The density, volume per atom and formation energy shown here for 11 crystals that contain oxygen were not measured but calculated, with MACE-MPA-0+D3(BJ) as implemented in MACE. The mean atomic mass required no calculation of the crystal and was obtained from the formula alone.

| crystal | density (g/cm³) | mean atomic mass (u) | volume per atom (Å³) | formation energy (eV/atom) |
|---|---|---|---|---|
| TeO3 (Pnma) | 6.06 | 44 | 12.038 | −1.0764 |
| Bi2SeO2 (I4/mmm) | 9.51 | 106 | 18.471 | −1.2033 |
| SiSn3O8 (Pmmm) | 6.29 | 43 | 11.277 | −2.0365 |
| LaTa2AgO7 (P4/mmm) | 7.31 | 66 | 14.874 | −2.7294 |
| K2TaNbO6 (P4/mmm) | 5.73 | 45 | 12.995 | −2.7708 |
| Li2ZrO3 (C2/c) | 4.20 | 26 | 10.081 | −2.9185 |
| BaTi2PbO6 (Amm2) | 6.90 | 54 | 12.897 | −2.9185 |
| KScTi2O6 (P4/mmm) | 4.03 | 28 | 11.350 | −3.0087 |
| SrZrHfPbO6 (I-4) | 7.80 | 66 | 14.061 | −3.1413 |
| BaCaTi2O6 (P4mm) | 4.94 | 37 | 12.408 | −3.3111 |
| LaScO3 (cubic perovskite) | 5.81 | 46 | 13.249 | −3.5869 |

A tendency was apparent for the mean atomic mass to be higher in crystals whose volume per atom was larger. An exception to this tendency was K2TaNbO6: its volume per atom was larger than that of BaTi2PbO6 (12.995 Å³ against 12.897 Å³), yet its mean atomic mass was lower (45 u against 54 u). Among these crystals, Li2ZrO3 had the smallest volume per atom (10.081 Å³) and Bi2SeO2 the largest (18.471 Å³). Calculations of this kind did not establish whether all of these crystals could be made, and some of them existed only on paper.